Point defects in crystals that contain magnesium: gap between filled and empty levels and defect formation energy

This table collects calculated gap between filled and empty levels and defect formation energy for 7 point defects in crystals that contain magnesium, obtained with PBE as implemented in Quantum ESPRESSO.

```
crystal    crystal structure                                                                              defect  gap between filled and empty levels (eV)  defect formation energy (eV)
Mg5CdO6                 C2/m                                   Cd-on-Mg antisite (site 2 of 3), cell of 36 atoms                                     2.501                         3.891
MgHgF4                  Cmmm  F vacancy (2-fold site), −0.8% biaxial strain in the (100) plane, cell of 23 atoms                                     0.000                         3.551
MgZnTeSe                P3m1                                                        Te vacancy, cell of 35 atoms                                     0.446                         2.474
MgO                    Pm-3n                                                    H interstitial, cell of 25 atoms                                     0.000                         2.158
MgCdSn2O6                 R3                                                   Li interstitial, cell of 41 atoms                                     0.000                        -0.562
MgZn2CdS4                 Pm                                   Mg-on-Zn antisite (site 1 of 2), cell of 32 atoms                                     1.999                        -1.222
MgZn2O3                   Cm                                   Mg-on-Zn antisite (site 3 of 4), cell of 36 atoms                                     1.674                        -2.423
```

Split by whether they contain cadmium, the crystals give mean values of gap between filled and empty levels of 1.500 eV for the 3 that do and 0.530 eV for those that do not. The gap between filled and empty levels and the defect formation energy show no clear relation in this table. The defects are neutral, and their energies are for atoms exchanged with the pure elements.